## Crystals of space group I-42m that contain oxygen, computed volume per atom, maximum atomic spin moment and lattice parameter c

For 9 crystals of space group I-42m that contain oxygen, volume per atom, maximum atomic spin moment and lattice parameter c were computed. The method was PBE+U, and the program was VASP. The table shows the results. The mean atomic mass follows directly from the formula. It was not calculated.

| crystal | volume per atom (Å³) | max. spin moment of an atom (μB) | c (Å) | mean atomic mass (u) |
|---|---|---|---|---|
| HfV2SnO8 | 10.7 | 1.08 | 10.51 | 43.9 |
| CaNi2B2O6 | 12.1 | 1.77 | 6.60 | 25.0 |
| SrCo2B2O6 | 13.2 | 2.70 | 6.91 | 29.4 |
| Fe6PtGe2O9 | 13.8 | 3.74 | 10.05 | 45.5 |
| SrMn2B2O6 | 14.0 | 4.59 | 6.99 | 28.6 |
| Zn3Fe4O6F6 | 14.6 | 4.13 | 8.23 | 33.1 |
| BaMn2Al2O6 | 17.2 | 4.59 | 7.31 | 36.1 |
| BaMn2Ga2O6 | 17.9 | 4.59 | 7.45 | 43.9 |
| Fe4Hg3O6F6 | 19.6 | 4.09 | 9.06 | 54.5 |

Crystals with a higher mean atomic mass mostly have a larger lattice parameter c as well. Fe4Hg3O6F6 does not follow this. Its mean atomic mass is higher than that of HfV2SnO8, 54.5 u against 43.9 u. Yet its lattice parameter c is smaller: 9.06 Å against 10.51 Å. The lattice parameter c is largest for HfV2SnO8 (10.51 Å) and smallest for CaNi2B2O6 (6.60 Å).